In this exercise we examine 7 crystals that contain oxygen. The table reports their Poisson's ratio and minimum optical phonon frequency, each calculated with MACE-MPA-0 as implemented in MACE 0.3.16.

| crystal | structure | Poisson's ratio | min. optical phonon at Γ (cm⁻¹) |
|---|---|---|---|
| Y2TaNbO8 | C2 | 0.3067 | 110 |
| La2ScTiO6 | Fm-3m | 0.3696 | -202 |
| FeRuBi2O6 | R3 | 0.3290 | 75 |
| MgZn3Cd2O6 | P3m1 | 0.3756 | 33 |
| YAgPt2O4 | I4/mmm | 0.3848 | 43 |
| ScNbO4 | Pmc2_1 | 0.2921 | 105 |
| ScSbO4 | I4_1/amd | 0.3487 | 88 |

Of the crystals in the table, Y2TaNbO8 has the highest minimum optical phonon frequency, at 110 cm⁻¹, and La2ScTiO6 the lowest, at -202 cm⁻¹. In most cases, the crystals whose minimum optical phonon frequency is higher are those whose Poisson's ratio is lower. Consider, as a counterexample, YAgPt2O4 and La2ScTiO6. The minimum optical phonon frequency is 43 cm⁻¹ for YAgPt2O4 and -202 cm⁻¹ for La2ScTiO6, whereas the Poisson's ratio is 0.3848 and 0.3696, so the Poisson's ratio of YAgPt2O4 is higher despite its higher minimum optical phonon frequency. The negative entries in the table are to be read as imaginary frequencies. A structure that shows such a frequency is not stable in the form considered.